Calculated density, mean nearest-neighbour distance and band gap for crystals that contain gallium

I calculated the density, mean nearest-neighbour distance and band gap for 9 crystals that contain gallium with r2SCAN, using GPAW, and put the results in the table below. The mean atomic mass doesn't come out of the calculations at all. It is fixed by the formula.

| crystal | structure | density (g/cm³) | mean nearest-neighbour distance (Å) | band gap (eV) | mean atomic mass (u) |
|---|---|---|---|---|---|
| LaGaSb2 | C222_1 | 6.7 | 2.93 | 0.0 | 113.04 |
| ScTaGa2Ag2 | Pmc2_1 | 9.3 | 2.61 | 0.0 | 96.85 |
| GaCu6Sb | Pmm2 | 8.9 | 2.59 | 0.0 | 71.59 |
| GaIn3P4 | P-43m | 4.6 | 2.46 | 1.2 | 67.26 |
| Ga2In2AsP3 | Pm | 4.7 | 2.44 | 1.0 | 67.12 |
| Ga5InAs3P3 | P3m1 | 4.8 | 2.41 | 1.2 | 65.09 |
| V3Ga | Cmmm | 6.7 | 2.58 | 0.0 | 55.64 |
| KAl2Ga | F-43m | 3.1 | 3.05 | 0.0 | 40.70 |
| Al4GaInP6 | P3m1 | 3.1 | 2.38 | 1.5 | 39.86 |

At the top end for mean nearest-neighbour distance is KAl2Ga with 3.05 Å. At the bottom is Al4GaInP6 with 2.38 Å. The mean nearest-neighbour distance and the band gap tend to move in opposite directions here. Where the mean nearest-neighbour distance is larger, the band gap is usually smaller. GaIn3P4 doesn't fit that tendency. Its mean nearest-neighbour distance is larger than that of Ga2In2AsP3 (2.46 Å against 2.44 Å), yet its band gap is larger (1.2 eV against 1.0 eV).